Crystals of two elements: Poisson's ratio, transverse speed of sound and elastic constant C11

The table lists the Poisson's ratio, transverse speed of sound and elastic constant C11 of 12 crystals of two elements, all calculated with PBEsol in the unnamed code.

\begin{tabular}{lrrrr}
\hline
crystal & structure & Poisson's ratio & transverse speed of sound (km/s) & C11 (GPa) \\
\hline
Pt5Rh & P4/mmm & 0.37 & 2.1 & 422 \\
Ir2Sb & antifluorite & 0.36 & 2.1 & 323 \\
HgTe & zinc blende & 0.35 & 1.3 & 53 \\
FeBi2 & I4/mcm & 0.35 & 1.5 & 117 \\
LaIn & CsCl type & 0.32 & 1.8 & 65 \\
NbMo3 & Fm-3m & 0.31 & 3.3 & 461 \\
CrPt4 & I4/m & 0.31 & 2.4 & 406 \\
Nb3Sb & Pm-3n & 0.29 & 3.1 & 336 \\
AlRu & NiAs type & 0.28 & 3.7 & 325 \\
CoSi & P2\_13 & 0.27 & 4.3 & 405 \\
AlFe7 & I4/mmm & 0.26 & 3.5 & 341 \\
NaNi2 & cubic Laves & 0.26 & 3.2 & 166 \\
\hline
\end{tabular}

Transverse speed of sound and Poisson's ratio roughly move against each other: where the transverse speed of sound is higher, the Poisson's ratio is mostly lower. Take Pt5Rh and HgTe: the transverse speed of sound is higher for Pt5Rh (2.1 km/s against 1.3 km/s), but the Poisson's ratio is higher (0.37 against 0.35).